### Calculated refractive index, volume per atom and birefringence of crystals of space group I4/mcm

For 8 crystals of space group I4/mcm, the refractive index, volume per atom and birefringence were calculated with PBEsol using VASP. The results are tabulated below.

| crystal | long-wavelength refractive index | volume per atom (Å³) | birefringence, extraordinary less ordinary index |
|---|---|---|---|
| YAlO3 | 2.09 | 9.988 | 0.1079 |
| CaTiO3 | 2.52 | 11.090 | 0.0119 |
| MgHfO3 | 2.13 | 12.050 | 0.0118 |
| SrZrO3 | 2.16 | 13.745 | 0.0346 |
| Ba3SiO5 | 1.97 | 16.245 | −0.0147 |
| K3ZnH5 | 1.77 | 16.765 | 0.0192 |
| Ba3GeO5 | 2.01 | 16.839 | −0.0037 |
| CsHF2 | 1.47 | 17.908 | 0.0017 |

CaTiO3 had the highest refractive index, at 2.52, and CsHF2 the lowest, at 1.47. Where the volume per atom was larger, the refractive index was usually lower. SrZrO3 and YAlO3 went against this tendency. SrZrO3 had the larger volume per atom (13.745 Å³ against 9.988 Å³), yet its refractive index (2.16) was higher than that of YAlO3 (2.09).